Computed values of band gaps for crystals of space group R3m that contain selenium

For 12 crystals of space group R3m that contain selenium, the band gaps were calculated with HSEsol, using VASP. The results are given in the table below. The crystal structures had been relaxed with PBEsol before these calculations. The mean atomic masses are obtained from the formulas, not from the calculations.

```
crystal       mean atomic mass (u)  band gap (eV)
CdHgSeS                      106.0           0.66
Zn3Hg2Se3S2                   89.8           0.69
YInSeS                        78.7           1.11
HgPbTeSe                     153.6           0.48
LiCoSeO                       40.2           2.53
Cd3Hg2Se3S2                  103.9           0.63
Zn3Cd2SeS4                    62.8           1.73
MgCd3SeS3                     67.1           2.37
TiSn3TeSe3S4                  74.7           0.00
Zn2SeS                        60.4           2.57
ZnHgTeSe                     118.1           0.53
SnPbTeSe                     133.1           0.25
```

The table shows a tendency for the band gap to be smaller in crystals whose mean atomic mass is higher. One exception concerns CdHgSeS and TiSn3TeSe3S4. The mean atomic mass is higher for CdHgSeS (106.0 u) than for TiSn3TeSe3S4 (74.7 u), while the band gap of CdHgSeS, at 0.66 eV, is larger than that of TiSn3TeSe3S4, at 0.00 eV. Of all crystals listed, Zn2SeS has the largest band gap (2.57 eV), while TiSn3TeSe3S4 has the smallest (0.00 eV). Averaged over the 4 crystals that contain tellurium, the band gap is 0.32 eV. For the remaining crystals the mean is 1.54 eV.